Calculated volumes per atom for crystals of four elements

For 11 crystals of four elements, the volumes per atom were calculated with PBEsol using VASP, and the table gives the results. The mean atomic mass comes from the chemical formula, not from the calculations.

| crystal | structure | volume per atom (Å³) | mean atomic mass (u) |
|---|---|---|---|
| InPbBiTe4 | I-4m2 | 34.24 | 148.77 |
| ScTaPb2S6 | Fm-3m | 22.60 | 83.27 |
| Zr3In2Pb3N2 | P-4m2 | 22.35 | 115.29 |
| ZnHgTeS | P4/mmm | 22.18 | 106.41 |
| In2B2SbP3 | Amm2 | 19.07 | 58.24 |
| Ga3BP2N2 | P3m1 | 14.00 | 38.74 |
| TaNb3Si4C8 | I-4m2 | 12.23 | 41.76 |
| ZrHf2CN2 | P-3m1 | 11.80 | 81.37 |
| Zr3Hf2TiN6 | Cm | 11.28 | 63.55 |
| Sc2AlBN4 | P3m1 | 11.22 | 22.97 |
| Na2MgGeO4 | C2/m | 10.29 | 25.86 |

The mean atomic mass and the volume per atom mostly rise together across the table. The tendency fails for Zr3Hf2TiN6 and Ga3BP2N2. Although Zr3Hf2TiN6 has the higher mean atomic mass, 63.55 u against 38.74 u, its volume per atom of 11.28 Å³ is smaller than the 14.00 Å³ of Ga3BP2N2. The largest volume per atom in the table belongs to InPbBiTe4, at 34.24 Å³, and the smallest to Na2MgGeO4, at 10.29 Å³. The 3 crystals that contain lead have a mean volume per atom of 26.40 Å³, the others one of 14.01 Å³.